Results for crystals of space group R3m that contain chlorine: mean nearest-neighbour distance and static permittivity

For 8 crystals of space group R3m that contain chlorine, the table shows the mean nearest-neighbour distance and static permittivity. These were obtained from PBEsol calculations in the unnamed code.

```
crystal      mean nearest-neighbour distance (Å)  static relative permittivity
Pb2ClF3                                   2.5241                         21.61
CsGeCl3                                   2.6839                         17.22
Cs2TiBr3Cl3                               2.6931                          7.82
Ba2ClF3                                   2.6389                          7.45
Ca2ClF3                                   2.3462                          7.36
Sr2ClF3                                   2.4872                          6.71
K2BrClO6                                  1.8397                          6.51
KClO3                                     1.7693                          5.81
```

In most cases, a larger mean nearest-neighbour distance goes with a higher static permittivity. Cs2TiBr3Cl3 does not fit the pattern when set beside Pb2ClF3. Its mean nearest-neighbour distance is larger (2.6931 Å against 2.5241 Å). Its static permittivity is lower (7.82 against 21.61).